The effective electron mass and minimum direct gap of 13 crystals that contain oxygen were calculated with LDA in the unnamed code and are gathered in the table that follows. Mean atomic masses are listed for reference. They follow from the formulas rather than from the calculations.

```
crystal        structure  electron mass (mₑ)  mean atomic mass (u)  minimum direct gap (eV)
LaAlSnPbO6         F-43m               0.667                  58.8                     3.40
LuYAl2O6           I-42m               0.664                  41.4                     3.72
Li8GeO6           P6_3cm               0.642                  14.9                     3.86
Li2TaSbO6           C2/m               0.611                  41.3                     3.43
Be5CdO6               Cm               0.587                  21.1                     2.55
BaCaZr2O6         P4/mmm               0.482                  45.6                     3.46
SrCaZr4Sn2O12     I4/mmm               0.460                  46.1                     3.09
SrAl2SnO6          I-42m               0.343                  35.6                     1.03
MgAl2SnO6            R32               0.335                  29.3                     1.70
Zr3SiO8           P4/mmm               0.319                  35.8                     0.80
YNbPb2O6           Fm-3m               0.271                  69.2                     2.26
NbSbO4              Cmmm               0.214                  46.4                     0.36
Sc2SeO2            I-4m2               0.209                  40.2                     0.80
```

There is a broad tendency for the minimum direct gap to follow the effective electron mass, so that a larger effective electron mass mostly comes with a larger minimum direct gap. Among the crystals that break the pattern are LaAlSnPbO6 and Li8GeO6, where a larger effective electron mass for LaAlSnPbO6 (0.667 mₑ against 0.642 mₑ) goes with a smaller minimum direct gap (3.40 eV against 3.86 eV). At 0.667 mₑ, the effective electron mass of LaAlSnPbO6 is the largest listed, whereas that of Sc2SeO2, at 0.209 mₑ, is the smallest.

These results say nothing about whether each crystal can be made, and some of the structures exist only on paper.